## Computed electron affinity, minimum direct gap and ionisation energy across films with (010) faces that contain nitrogen

The table lists the electron affinity, minimum direct gap and ionisation energy of 7 films with (010) faces that contain nitrogen, calculated with PBEsol in VASP 6.6.1. The geometries used here were relaxed with PBE in an earlier step.

```
crystal        crystal structure   film  electron affinity (eV)  minimum direct gap (eV)  ionisation energy (eV)
YSc2AlN4(010)               C2/m  8.0 Å                     2.5                    0.949                     3.4
YSc2N3(010)                 Immm  4.7 Å                     2.7                    0.447                     3.2
YIn2N3(010)                 Immm  9.7 Å                     3.8                    0.324                     4.2
GeSnN2(010)                 Ima2  3.9 Å                     4.1                    1.094                     5.0
SiGeN2O(010)                  Cc  8.5 Å                     4.4                    2.259                     6.6
ZnGeN2(010)               Pna2_1  6.5 Å                     4.5                    1.636                     6.0
Ge2SnN4(010)              P2_1/m  8.1 Å                     5.7                    0.164                     5.8
```

The electron affinity and the ionisation energy mostly rise together across the table. Ge2SnN4(010) and SiGeN2O(010) run against this tendency: Ge2SnN4(010) has the larger electron affinity (5.7 eV against 4.4 eV), yet its ionisation energy is lower, 5.8 eV against 6.6 eV.